Calculated density and mean nearest-neighbour distance for crystals of space group P-3m1

For 7 crystals of space group P-3m1, we calculated the density and mean nearest-neighbour distance with r2SCAN+rVV10, using VASP. The results are given below. The column of mean atomic mass is determined by the formula, not by the calculations.

| crystal | mean atomic mass (u) | density (g/cm³) | mean nearest-neighbour distance (Å) |
|---|---|---|---|
| RhRu5 | 101.38 | 12.5 | 2.624 |
| ZrWTeSe3 | 106.60 | 7.3 | 2.655 |
| Ga4GeTe6S | 95.77 | 6.1 | 2.742 |
| GeAs4Te6S | 97.50 | 6.0 | 2.827 |
| Ga2Sn2Te5 | 112.76 | 6.4 | 2.909 |
| GeSb4Te6S | 113.11 | 6.1 | 2.967 |
| GeBi4Te6S | 142.18 | 7.3 | 3.024 |

- The largest mean nearest-neighbour distance in the set belongs to GeBi4Te6S, at 3.024 Å, while RhRu5 has the smallest mean nearest-neighbour distance, at 2.624 Å.
- Where the mean atomic mass is higher, the mean nearest-neighbour distance is usually larger too.
- Compared with Ga4GeTe6S, RhRu5 has a higher mean atomic mass (101.38 u against 95.77 u) but a smaller mean nearest-neighbour distance (2.624 Å against 2.742 Å), contrary to the trend.
- Going down the group (GeAs4Te6S 2.827 Å, GeSb4Te6S 2.967 Å, GeBi4Te6S 3.024 Å), the mean nearest-neighbour distance increases at every step.